For 12 films that contain niobium, the surface energy and density of states near the Fermi level were calculated with PBE, using CP2K 2026.2. The results are given in the following table.

| crystal | crystal structure | film | surface energy (J/m²) | DOS within 0.2 eV of the Fermi level (states/eV per atom) |
|---|---|---|---|---|
| NbW(110) | Cmme | 9.2 Å | 2.92 | 0.97 |
| NbTe2(010) | C2/m | 3.6 Å | 0.40 | 0.91 |
| NbN(11-20) | NiAs type | 4.5 Å | 2.46 | 0.75 |
| NbPdSi(001) | Pnma | 15.0 Å | 2.19 | 0.69 |
| NbIrGe(001) | Pnma | 11.2 Å | 2.32 | 0.68 |
| HfNb3N4(100) | Imm2 | 7.5 Å | 2.52 | 0.62 |
| NbWO4(010) | Cmmm | 3.6 Å | 1.16 | 0.57 |
| NbAl3Pt2(110) | Pmc2_1 | 11.2 Å | 1.81 | 0.55 |
| HfNbAl6(010) | C2/m | 9.7 Å | 1.90 | 0.51 |
| NbC(110) | zinc blende | 10.3 Å | 1.93 | 0.46 |
| TaNbN2(010) | Pmc2_1 | 11.5 Å | 0.96 | 0.41 |
| TaNbC2(010) | C2/m | 9.5 Å | 3.18 | 0.37 |

The highest density of states near the Fermi level in the table is that of NbW(110), at 0.97 states/eV per atom, and the lowest is that of TaNbC2(010), at 0.37 states/eV per atom. A plot of the density of states near the Fermi level against the surface energy for these crystals would show no clear trend.